Below are the distance to the site's neighbours, density of states near the Fermi level and change in volume per atom of 8 point defects in crystals that contain niobium. Every value was computed with r2SCAN using the unnamed plane-wave code.

```
crystal    crystal structure                      defect  mean distance to neighbours (Å)  DOS within 0.4 eV of the Fermi level (states/eV per atom)  change in volume (%)
Nb                       bcc  Ce-doped, cell of 32 atoms                             2.90                                                        1.3                  0.74
Ta2NbW5                 P2/m                    12.5% Hf                             2.83                                                        0.6                  0.50
Nb3Te                  Pm-3n                    6.25% Se                             2.91                                                        0.5                 -0.54
NbIr3             Cu3Au type                    8.33% Co                             2.72                                                        0.4                 -1.46
Nb2C               CdI2 type   O-doped, cell of 27 atoms                             2.23                                                        0.4                 -0.18
Ta2Nb4C3                  Cm   W-doped, cell of 27 atoms                             2.15                                                        0.3                 -0.78
NbN                NiAs type   B-doped, cell of 36 atoms                             2.22                                                        0.3                  0.65
TaNb3Al12               P2/m  Ge-doped, cell of 32 atoms                             2.82                                                        0.2                  0.00
```

The density of states near the Fermi level is highest for Ce-doped Nb and lowest for Ge-doped TaNb3Al12, at 1.3 states/eV per atom and 0.2 states/eV per atom respectively. There is a general tendency here: where the distance to the site's neighbours is larger, the density of states near the Fermi level is usually higher as well. This does not hold for Ge-doped TaNb3Al12 and O-doped Nb2C. The distance to the site's neighbours of Ge-doped TaNb3Al12 is larger (2.82 Å against 2.23 Å), but its density of states near the Fermi level of 0.2 states/eV per atom is lower than the 0.4 states/eV per atom of O-doped Nb2C. Ce-doped Nb and Nb3Te with 6.25% Se have almost the same distance to the site's neighbours (2.90 Å and 2.91 Å), but their density of states near the Fermi level differs clearly: 1.3 states/eV per atom against 0.5 states/eV per atom.